### Results for crystals of space group P31m, density and band gap

This table covers 8 crystals of space group P31m. For each, the density and band gap were computed with PBE. The unnamed code was used.

| crystal | density (g/cm³) | band gap (eV) |
|---|---|---|
| Al2GaN3 | 4.165 | 3.20 |
| SbP3 | 2.035 | 2.34 |
| Al5GaAs6 | 3.847 | 1.35 |
| Zn5CdSe6 | 5.155 | 1.02 |
| Nb2PdSe5 | 3.934 | 0.68 |
| GeSn2N2 | 5.403 | 0.00 |
| Be6S | 1.819 | 0.00 |
| Be5Te | 3.525 | 0.00 |

The band gap and the density are not related in any clear way here. The band gaps obtained with PBE are usually smaller than measured band gaps.